The table lists the calculated density, Fermi velocity and mean nearest-neighbour distance of 16 crystals of two elements, obtained with rSCAN in GPAW.

\begin{tabular}{lrrrr}
\hline
crystal & structure & density (g/cm³) & mean Fermi velocity (×10⁵ m/s) & mean nearest-neighbour distance (Å) \\
\hline
WN & rock salt & 16.24 & 8.3 & 2.1626 \\
YSe & rock salt & 5.86 & 8.6 & 2.8760 \\
AuPt & R-3m & 19.77 & 7.0 & 2.8394 \\
YB2 & P6/mmm & 5.08 & 6.5 & 2.1690 \\
YGa2 & P6/mmm & 6.07 & 7.0 & 2.6684 \\
Co3Ni & I4/mmm & 9.13 & 4.0 & 2.4673 \\
NbAl & WC type & 5.79 & 5.3 & 2.8682 \\
In2Au & antifluorite & 9.95 & 12.0 & 2.8486 \\
NbS & NiAs type & 6.70 & 5.5 & 2.5178 \\
NiSi2 & fluorite & 4.87 & 6.7 & 2.3340 \\
NbRh & P4/mmm & 10.39 & 6.3 & 2.7882 \\
ZrRu & CsCl type & 9.26 & 7.1 & 2.8188 \\
LuGa3 & Cu3Au type & 8.86 & 8.3 & 2.9419 \\
NiRu & R-3m & 10.91 & 4.1 & 2.5650 \\
TaAl & WC type & 10.12 & 6.3 & 2.8582 \\
Rh2Bi & antifluorite & 11.67 & 6.3 & 2.6760 \\
\hline
\end{tabular}

Here mean nearest-neighbour distance gives no clear indication of density. The mean nearest-neighbour distance of AuPt (2.8394 Å) is close to that of In2Au (2.8486 Å), while the density is 19.77 g/cm³ and 9.95 g/cm³ respectively. The highest density, 19.77 g/cm³, belongs to AuPt, the lowest, 4.87 g/cm³, to NiSi2. The 3 crystals that contain yttrium have a mean density of 5.67 g/cm³, the others one of 10.28 g/cm³.